**Calculated surface energy, work function and mean nearest-neighbour distance of films that contain molybdenum**

For 10 films that contain molybdenum, surface energy, work function and mean nearest-neighbour distance were calculated with the unnamed code at the PBEsol level, and the results are collected below.

```
crystal        crystal structure    film  surface energy (J/m²)  work function (eV)  mean nearest-neighbour distance (Å)
W3Mo2(110)                I4/mmm   4.4 Å                   3.26                4.57                               2.5655
Mo2C(10-10)                P-31m   9.0 Å                   3.46                4.51                               2.0504
MoAs2(010)                  C2/m   9.8 Å                   1.62                4.67                               2.5272
MoB4(110)                   Immm   7.6 Å                   2.30                5.10                               1.8229
IrMo(10-10)                 R-3m   6.3 Å                   3.12                4.72                               2.6284
MoSi2(110)                I4/mmm  11.3 Å                   2.44                4.24                               2.5442
WMoN2(10-10)               P-3m1   7.3 Å                   2.30                4.65                               2.0932
TaMoCN(11-20)              P-6m2  10.8 Å                   1.47                3.45                               2.0443
TiTa4Mo5(110)             P4/mmm   4.5 Å                   2.90                4.62                               2.6175
Ta5W4Mo(110)              P4/mmm   9.1 Å                   3.11                4.81                               2.7223
```

For work function, the range runs from 3.45 eV for TaMoCN(11-20) up to 5.10 eV for MoB4(110). In this table, work function and mean nearest-neighbour distance show no clear relation to each other. With almost equal work functions, 4.57 eV for W3Mo2(110) and 4.51 eV for Mo2C(10-10), the two still differ in mean nearest-neighbour distance: 2.5655 Å against 2.0504 Å.